## Results for films that contain silicon (band gap and ionisation energy)

For this table I ran VASP 6.6.1 with r2SCAN on 10 films that contain silicon and took their band gap and ionisation energy from the output. The atomic positions and cells were taken from a prior PBEsol relaxation.

| crystal | crystal structure | film | band gap (eV) | ionisation energy (eV) |
|---|---|---|---|---|
| SiC3(11-20) | R3m | 4.2 Å | 0.7 | 4.791 |
| MgSiAs2(110) | I-42d | 12.6 Å | 1.2 | 5.493 |
| Si2GeSn(11-20) | P3m1 | 4.1 Å, H-capped | 2.8 | 5.656 |
| SiGe(110) | zinc blende | 11.8 Å, H-capped | 1.2 | 4.606 |
| SiC(110) | zinc blende | 12.3 Å, H-capped | 2.2 | 5.287 |
| NaAlSi(100) | P4/nmm | 12.3 Å | 0.2 | 3.440 |
| SiGeSn(100) | Ima2 | 6.2 Å, H-capped | 1.4 | 4.772 |
| SiGeO4(010) | Cmmm | 12.3 Å | 2.9 | 8.144 |
| ZnSiO3(100) | C2/m | 17.6 Å | 2.0 | 6.550 |
| Si2GeC(11-20) | P3m1 | 3.4 Å | 0.7 | 5.032 |

- There is a loose tendency for crystals with a larger band gap to have a higher ionisation energy too.
- One case that goes against this is SiGe(110) and SiC3(11-20): SiGe(110) has the larger band gap of the two (1.2 eV against 0.7 eV), yet its ionisation energy of 4.606 eV is lower than the 4.791 eV of SiC3(11-20).
- SiGeSn(100) is another exception: its band gap is larger than that of Si2GeC(11-20) (1.4 eV against 0.7 eV), yet its ionisation energy is lower (4.772 eV against 5.032 eV).
- I get the highest ionisation energy for SiGeO4(010) (8.144 eV) and the lowest ionisation energy for NaAlSi(100) (3.440 eV).